### Crystals that contain sulfur and their effective hole mass, effective electron mass and band gap

We calculated the effective hole mass, effective electron mass and band gap of 14 crystals that contain sulfur. The method was r2SCAN+rVV10. The calculations ran in VASP 6.6.1. The structures used here come from an earlier relaxation with r2SCAN+D3(BJ). The mean atomic mass was not calculated. It is taken from the formula.

```
crystal        structure  hole mass (mₑ)  mean atomic mass (u)  electron mass (mₑ)  band gap (eV)
In6Te2Se3S            Cm             0.2                 101.1               0.136           0.80
ZrHf3Se3S5            Pm             0.3                  85.3               0.506           0.91
GaInSeS              R3m             0.3                  73.9               0.152           1.27
ZrSnSeS3            P3m1             0.3                  64.2               0.566           0.81
SnSeS                 Cm             0.4                  76.6               0.374           1.04
Bi4Sb4TeSe5S6         Pm             0.5                 101.9               0.202           0.33
SI                  Aea2             0.6                  79.5               0.822           1.42
WMoSe2S2              Cm             0.8                  83.6               0.650           1.01
VReMo2S8            Imm2             0.8                  57.1               0.728           0.63
SiS2                Ibam             1.5                  30.7               0.857           3.10
Bi4Sb4Te5SeS6         Pm             1.6                 111.6               0.342           0.65
SiGeS4              Pbcm             1.6                  38.2               0.865           2.45
SiGeS4              Pccm             1.8                  38.2               0.830           2.49
GeS2                Ibam             1.8                  45.6               0.629           2.21
```

The effective electron mass ranges from 0.136 mₑ for In6Te2Se3S to 0.865 mₑ for SiGeS4 (Pbcm). Crystals with a higher mean atomic mass mostly have a smaller effective electron mass. Compare ZrHf3Se3S5 with GaInSeS. ZrHf3Se3S5 has a mean atomic mass of 85.3 u, GaInSeS one of 73.9 u. Still, ZrHf3Se3S5 has a larger effective electron mass, with 0.506 mₑ against 0.152 mₑ. SI and ZrSnSeS3 also depart from the tendency: SI has the higher mean atomic mass (79.5 u against 64.2 u), yet its effective electron mass is larger (0.822 mₑ against 0.566 mₑ). Take the 8 crystals that contain selenium. Their effective electron masses average 0.366 mₑ. The remaining crystals average 0.788 mₑ. Keep in mind that some of these crystals exist only on paper. The calculations do not show which of them can be made.